# Maximum atomic spin moments of crystals that contain oxygen

Using VASP 6.6.1 with PW91+U, the maximum atomic spin moments were calculated for 10 crystals that contain oxygen. The table below shows what came out. These calculations did not relax the structures themselves. The structures had already been relaxed with PBEsol. The mean atomic mass is not a result of the calculations. It follows directly from the chemical formula.

```
crystal	max. spin moment of an atom (μB)	mean atomic mass (u)
Ta2CoO6 (C2/m)	2.76	57.4
LaFeO3 (P3m1)	4.25	48.6
Sr2CoTeO6 (I4/m)	2.66	45.8
Sr2NiTeO6 (I4/m)	1.81	45.8
Sr2FeTeO6 (I4/m)	4.09	45.5
Sr2MnTeO6 (I4/m)	4.55	45.4
InNi2SbO6 (R3)	1.72	45.0
Sr2MnGaO5F (Pmmm)	3.00	39.9
InFe3O6 (R3)	4.30	37.8
Ti3VO8 (C2/m)	0.97	26.9
```

- The crystal with the largest maximum atomic spin moment is Sr2MnTeO6 (4.55 μB), and the one with the smallest maximum atomic spin moment is Ti3VO8 (0.97 μB).
- Sorting the crystals by maximum atomic spin moment does not bring any order into the mean atomic mass. In this table, the two properties are not clearly related.
- On average, the maximum atomic spin moment is 4.21 μB for the 3 crystals that contain iron and 2.50 μB for all the others.